For this entry we calculated the formation energy and volume per atom of 13 crystals of space group C2/m, using r2SCAN as implemented in VASP 6.6.1. No calculation is needed for the mean atomic mass: it follows from the chemical formula.

\begin{tabular}{lrrr}
\hline
crystal & formation energy (eV/atom) & mean atomic mass (u) & volume per atom (Å³) \\
\hline
GaBiTe3 & 0.002 & 132.3 & 31.1 \\
LiPSe2 & -0.576 & 49.0 & 21.7 \\
Pb6SeS5 & -0.674 & 123.5 & 27.1 \\
Ta3NbC2 & -0.699 & 110.0 & 13.9 \\
CaP3 & -0.748 & 33.2 & 20.3 \\
ZrHf2C2N & -1.494 & 81.0 & 12.3 \\
Ti5MoN6 & -1.702 & 34.9 & 9.6 \\
Zr2Hf2CN3 & -1.825 & 74.2 & 12.0 \\
Zr5CN4 & -1.840 & 52.4 & 12.3 \\
LiNbSO & -1.924 & 37.0 & 13.2 \\
Sr2HfRuO6 & -2.914 & 55.1 & 12.9 \\
TiSi3O8 & -2.965 & 21.7 & 8.4 \\
HfTi3O8 & -3.478 & 37.5 & 10.9 \\
\hline
\end{tabular}

Where the formation energy is higher, the volume per atom is usually larger too. For Ti5MoN6 and Sr2HfRuO6 the rule breaks down. The formation energy is -1.702 eV/atom for Ti5MoN6 and -2.914 eV/atom for Sr2HfRuO6, while the volume per atom is 9.6 Å³ for Ti5MoN6 and 12.9 Å³ for Sr2HfRuO6, so the volume per atom of Ti5MoN6 is smaller.